For 9 films that contain tin, the table gives the electron affinity, band gap and ionisation energy as calculated with HSE06 in VASP.

| crystal | crystal structure | film | electron affinity (eV) | band gap (eV) | ionisation energy (eV) |
|---|---|---|---|---|---|
| CaSnO3(11-20) | R-3 | 11.0 Å | 3.32 | 3.968 | 7.3 |
| SrSnO3(001) | Pnma | 11.4 Å | 4.05 | 2.933 | 7.0 |
| MgSnPbSe3(11-20) | P3m1 | 4.1 Å | 2.93 | 2.571 | 5.5 |
| SnO2(101) | rutile | 8.0 Å | 6.01 | 2.246 | 8.3 |
| CdSnO3(11-20) | R3c | 11.1 Å | 5.25 | 2.224 | 7.5 |
| SiSn(10-10) | P-3m1 | 7.3 Å, H-capped | 3.36 | 1.595 | 5.0 |
| Ag2SnSeS2(100) | Cmc2_1 | 18.3 Å | 4.31 | 1.572 | 5.9 |
| MgSn2Pb2Se5(100) | Imm2 | 8.3 Å | 3.23 | 1.512 | 4.7 |
| Sn2Te5(100) | C2/m | 17.5 Å | 3.70 | 1.250 | 5.0 |

No crystal here exceeds SnO2(101) in ionisation energy, and none falls below MgSn2Pb2Se5(100). Crystals with a higher ionisation energy tend to have a larger electron affinity as well, though not without exception. Compare CaSnO3(11-20) and Ag2SnSeS2(100): the first has the higher ionisation energy, 7.3 eV against 5.9 eV, but its electron affinity is smaller, 3.32 eV against 4.31 eV. Taking the 4 crystals that contain oxygen as a group, their mean ionisation energy is 7.5 eV, against 5.2 eV for all others.